# Crystals that contain phosphorus, with computed maximum zone-centre phonon frequency without LO shift, elastic constant C33 and mean nearest-neighbour distance

Listed below are the maximum zone-centre phonon frequency without LO shift, elastic constant C33 and mean nearest-neighbour distance of 12 crystals that contain phosphorus. None of the values is taken from experiment: each was calculated with PBEsol, with the unnamed code used for the runs.

| crystal | structure | max. phonon at Γ, no LO shift (cm⁻¹) | C33 (GPa) | mean nearest-neighbour distance (Å) |
|---|---|---|---|---|
| In5Sb3P2 | R3m | 299.59 | 94 | 2.656 |
| Sc2PSe | R-3m | 349.36 | 159 | 2.625 |
| Al2AsP | R-3m | 324.91 | 150 | 2.547 |
| MgSnAsP | R3m | 379.59 | 79 | 2.515 |
| Ga6Sb3As2P | P3m1 | 344.15 | 125 | 2.497 |
| Al2SbP | R3m | 413.23 | 132 | 2.448 |
| Ga7As6P | R3 | 348.28 | 147 | 2.417 |
| LuPt4P2 | P4_2/mnm | 397.25 | 255 | 2.413 |
| Al3Ga2InP6 | P3m1 | 457.89 | 172 | 2.379 |
| W3P2C | R32 | 495.05 | 554 | 2.338 |
| InBP2 | R3m | 719.52 | 243 | 2.118 |
| AgPN2 | I-42d | 1060.06 | 274 | 1.824 |

On the whole, a higher elastic constant C33 is accompanied by a smaller mean nearest-neighbour distance, though some exceptions occur. The trend does not hold for Sc2PSe and Ga6Sb3As2P: although Sc2PSe has the higher elastic constant C33 of the two (159 GPa against 125 GPa), its mean nearest-neighbour distance of 2.625 Å is larger than the 2.497 Å of Ga6Sb3As2P. Averaged over the 4 crystals that contain arsenic, the elastic constant C33 comes to 125 GPa, against 235 GPa for the crystals that do not. At one end of the range lies W3P2C, whose elastic constant C33 of 554 GPa is the highest in the table. At the other end lies MgSnAsP, with 79 GPa.